The following table gives calculated values for 8 crystals that contain calcium. The density of states near the Fermi level, elastic constant C13, elastic constant C44 and density were computed with PBE, and all runs were performed with SIESTA 5.4.2. The densities here should be read with the fact in mind that PBE usually gives slightly larger volumes than measured, and therefore slightly low densities.

```
crystal     structure  DOS within 0.2 eV of the Fermi level (states/eV per atom)  C13 (GPa)  C44 (GPa)  density (g/cm³)
CaPd5          P6/mmm                                                        0.9         80       48.4             8.61
CaCu5          P6/mmm                                                        0.4         65       46.1             6.47
CaMn2AsP         P3m1                                                        0.3         33       47.0             4.31
CaCuO2         P4/mmm                                                        0.2         27       36.5             4.62
CaCdGeSe3         P-6                                                        0.5         19        4.5             4.61
Ca4Li2CdHg       R-3m                                                        0.9         16       13.4             3.69
Ca4Li2CdAg       R-3m                                                        0.9         15       12.4             2.94
Ca4Li2ZnCd       R-3m                                                        0.9         14       13.7             2.66
```

In general, the higher the density, the higher the elastic constant C13, with some exceptions. This does not hold for CaCuO2 and CaMn2AsP. The density is 4.62 g/cm³ for CaCuO2 and 4.31 g/cm³ for CaMn2AsP, while the elastic constant C13 is 27 GPa and 33 GPa, so the elastic constant C13 of CaCuO2 is lower.